## Table of ionisation energy, band gap and electron affinity for films that contain tin

This table covers 8 films that contain tin. For each crystal it gives ionisation energy, band gap and electron affinity. The values come from TPSS calculations run in VASP. Structure relaxation was done in a separate step with PBE.

| crystal | crystal structure | film | ionisation energy (eV) | band gap (eV) | electron affinity (eV) |
|---|---|---|---|---|---|
| SnPb2S3(010) | P2_1/m | 6.3 Å | 4.350 | 0.6 | 3.709 |
| Ge2SnTe3(010) | Cm | 8.6 Å | 4.735 | 0.7 | 4.017 |
| Hf2Sn3O10(110) | – | 7 Å, Hf at the surface | 6.072 | 1.9 | 4.194 |
| SnC(11-20) | wurtzite | 7.2 Å, H-capped | 4.811 | 2.4 | 2.418 |
| Zr2SnO6(010) | – | 8 Å, Sn at the surface | 5.864 | 1.8 | 4.031 |
| SnO2(110) | – | 7 Å, Sn at the surface | 6.814 | 1.7 | 5.159 |
| SiSn(100) | Pmma | 10.5 Å, H-capped | 4.558 | 0.9 | 3.620 |
| SrSnN2(100) | P4/nmm | 4.0 Å | 3.417 | 0.5 | 2.901 |

Sorting by band gap gives a rough picture of the ionisation energy. Crystals with a larger band gap mostly also have a higher ionisation energy. The tendency does not hold for every pair. For SnC(11-20), the band gap is larger than for SnO2(110) (2.4 eV and 1.7 eV), but the ionisation energy is lower (4.811 eV and 6.814 eV). For SnC(11-20), the band gap is 2.4 eV. No other crystal in the table reaches this value. At the other end, SrSnN2(100) has the smallest band gap, 0.5 eV. Consider the 3 crystals that contain oxygen. Their band gap averages 1.8 eV. The remaining crystals average 1.0 eV.